Calculated shear modulus and lattice parameter a for crystals with the zinc-blende structure

Listed here are 17 crystals with the zinc-blende structure together with their shear modulus and lattice parameter a. The values come from PET-OMAD-S+D3(BJ) calculations run in UPET 0.3.1. The column for mean atomic mass needs no calculation, since the formula determines it.

\begin{tabular}{lrrr}
\hline
crystal & shear modulus (GPa) & a (Å) & mean atomic mass (u) \\
\hline
LiBr & 5.84 & 5.70 & 43 \\
CdS & 15.51 & 5.77 & 72 \\
GaSb & 26.27 & 6.04 & 96 \\
AlP & 42.66 & 5.43 & 29 \\
BP & 136.79 & 4.49 & 21 \\
AlN & 115.41 & 4.35 & 20 \\
InSb & 20.51 & 6.44 & 118 \\
InAs & 25.01 & 6.03 & 95 \\
GaAs & 37.90 & 5.60 & 72 \\
GaP & 45.59 & 5.39 & 50 \\
InN & 50.96 & 4.96 & 64 \\
AlSb & 30.26 & 6.09 & 74 \\
CdSe & 13.61 & 6.02 & 96 \\
BAs & 110.82 & 4.74 & 43 \\
BN & 342.33 & 3.59 & 12 \\
InP & 31.23 & 5.82 & 73 \\
CuCl & 6.96 & 5.23 & 49 \\
\hline
\end{tabular}

On the whole, the lattice parameter a and the shear modulus move in opposite directions: a larger lattice parameter a mostly goes with a lower shear modulus. The trend does not hold for AlSb and LiBr. Although AlSb has a larger lattice parameter a (6.09 Å versus 5.70 Å), its shear modulus is higher, at 30.26 GPa compared with 5.84 GPa.

The mean shear modulus is 196.65 GPa among the 3 crystals that contain boron and 33.41 GPa among those that do not. In the series AlSb 30.26 GPa, GaSb 26.27 GPa, InSb 20.51 GPa, only one element changes, moving down its group, and the shear modulus falls at each step.